For 11 crystals that contain phosphorus, the formation energy, mean nearest-neighbour distance and maximum zone-centre phonon frequency without LO shift were calculated with PET-OMAD-S using UPET 0.3.1 and are given below.

```
crystal    structure  formation energy (eV/atom)  mean nearest-neighbour distance (Å)  max. phonon at Γ, no LO shift (cm⁻¹)
PdB3P3          Amm2                       0.153                                1.829                               1077.49
B2PN            R-3m                       0.815                                1.912                                748.65
YMg2PC          P4mm                      -0.467                                2.301                                666.62
In6PN5          P3m1                       0.033                                2.189                                557.36
Ca2SiSnP4        I-4                      -0.572                                2.420                                492.32
TaW2MoP4          Cm                      -0.687                                2.447                                434.66
AlIn4P5          R3m                      -0.260                                2.487                                426.87
AlGa2AsP2       Imm2                      -0.413                                2.371                                418.54
TaReMoP3         P-6                      -0.694                                2.443                                414.42
TaVMoP3          P-6                      -0.913                                2.416                                404.14
BaSrPd4P4       C2/m                      -0.847                                2.539                                340.05
```

A higher formation energy mostly goes with a higher maximum zone-centre phonon frequency without LO shift. The trend does not hold for AlIn4P5 and YMg2PC. Although the formation energy of AlIn4P5 is higher (-0.260 eV/atom versus -0.467 eV/atom), its maximum zone-centre phonon frequency without LO shift, 426.87 cm⁻¹, is lower than that of YMg2PC, 666.62 cm⁻¹. At the extremes of formation energy lie B2PN, with 0.815 eV/atom, and TaVMoP3, with -0.913 eV/atom.